## Crystals of space group Immm, with computed formation energy and volume per atom

The following values of formation energy and volume per atom were computed for 8 crystals of space group Immm. All calculations were performed with MACE-MPA-0+D3(BJ) in MACE 0.3.16.

```
crystal    formation energy (eV/atom)  volume per atom (Å³)
HfTiSi2O8                       -3.10                   9.6
SrCa2O3                         -2.96                  15.8
BaSr3O8                         -2.15                  15.2
TaNbP2O8                        -2.06                  10.0
YSc2N3                          -1.99                  12.4
YAl4N5                          -1.29                   9.7
YGa4N5                          -0.44                  10.6
YIn4N5                          -0.28                  13.1
```

At one end of the range lies YIn4N5, whose formation energy of -0.28 eV/atom is the highest in the table. At the other end lies HfTiSi2O8, with -3.10 eV/atom. When the volume per atom is compared with the formation energy, no consistent pattern is found for these crystals. Along YAl4N5 -1.29 eV/atom, YGa4N5 -0.44 eV/atom, YIn4N5 -0.28 eV/atom, where one element moves down its group while the rest is kept fixed, the formation energy increases steadily. Averaged over the 4 crystals that contain oxygen, the formation energy comes to -2.57 eV/atom, against -1.00 eV/atom for the crystals that do not.